Change in volume per atom and distance to the site's neighbours of aluminium-doped crystals that contain tin

The table lists 13 aluminium-doped crystals that contain tin with their change in volume per atom and distance to the site's neighbours. All values were calculated with PBE in GPAW 26.7.0.

<table>
<tr><th>crystal</th><th>crystal structure</th><th>defect</th><th>change in volume (%)</th><th>mean distance to neighbours (Å)</th></tr>
<tr><td>HfSnO4</td><td>Cmmm</td><td>Al-doped, +1.6% biaxial strain in the (100) plane, cell of 24 atoms</td><td>-1.19</td><td>2.0213</td></tr>
<tr><td>SiSnC2</td><td>R3m</td><td>Al-doped, cell of 28 atoms</td><td>0.80</td><td>2.0855</td></tr>
<tr><td>Cu2ZnSnS4</td><td>I-42m</td><td>Al-doped, cell of 32 atoms</td><td>0.63</td><td>2.2904</td></tr>
<tr><td>Si3Ge5Sn2</td><td>R3m</td><td>Al-doped, cell of 30 atoms</td><td>-1.80</td><td>2.4747</td></tr>
<tr><td>Ge7Sn</td><td>I-42m</td><td>Al-doped, cell of 32 atoms</td><td>-1.21</td><td>2.5105</td></tr>
<tr><td>Si3Ge2Sn</td><td>P3m1</td><td>Al-doped, cell of 24 atoms</td><td>0.62</td><td>2.5167</td></tr>
<tr><td>SiGe2Sn</td><td>P3m1</td><td>Al-doped, cell of 36 atoms</td><td>0.25</td><td>2.5428</td></tr>
<tr><td>Si2GeSn</td><td>P-4m2</td><td>Al-doped, cell of 32 atoms</td><td>0.56</td><td>2.5705</td></tr>
<tr><td>Sn2TeS3</td><td>Ima2</td><td>Al-doped, cell of 24 atoms</td><td>-4.33</td><td>2.5879</td></tr>
<tr><td>Ge2Sn</td><td>P-3m1</td><td>Al-doped, cell of 24 atoms</td><td>-2.41</td><td>2.6008</td></tr>
<tr><td>SnSe2</td><td>I4_1/amd</td><td>Al-doped, cell of 24 atoms</td><td>-2.88</td><td>2.6103</td></tr>
<tr><td>Cu3Sn</td><td>P6_3/mmc</td><td>Al-doped, cell of 24 atoms</td><td>-2.07</td><td>2.6697</td></tr>
<tr><td>SnPb5Se6</td><td>P2/m</td><td>Al-doped, cell of 24 atoms</td><td>-2.71</td><td>2.6851</td></tr>
</table>

On the whole, a crystal with a larger distance to the site's neighbours has a smaller change in volume per atom. This is a tendency, not a law. Al-doped Si2GeSn is an exception. Its distance to the site's neighbours is larger than that of Al-doped Si3Ge5Sn2 (2.5705 Å against 2.4747 Å). Yet its change in volume per atom is larger: 0.56 % against -1.80 %. The distance to the site's neighbours ranges from 2.0213 Å for Al-doped HfSnO4 to 2.6851 Å for Al-doped SnPb5Se6.